The table below lists the Poisson's ratio and Young's modulus of 10 crystals that contain tin, all calculated with PET-MAD-S 1.6 in UPET 0.3.1.

```
crystal    structure  Poisson's ratio  Young's modulus (GPa)
Ba2SnAs2      Cmc2_1            0.275                     47
SiGeSn2          R3m            0.298                     60
BeSnP2         I-42d            0.230                    120
GeSn3F8           C2            0.308                     17
Si2GeSnC2      I-4m2            0.234                    208
SrSn2         P4_332            0.435                     15
CsSnI2Br        Pmmm            0.352                     15
CsRbSnI6       F-43m            0.322                     11
Si5Sn         P2_1/m            0.250                    116
Ge4Sn3Te7       C2/m            0.222                     66
```

Across the table, the Poisson's ratio ranges from 0.222 for Ge4Sn3Te7 to 0.435 for SrSn2. Crystals with a higher Young's modulus tend to have a lower Poisson's ratio. An exception is Si2GeSnC2: its Young's modulus (208 GPa) is higher than that of Ge4Sn3Te7 (66 GPa), yet its Poisson's ratio, 0.234, is higher than that of Ge4Sn3Te7 (0.222).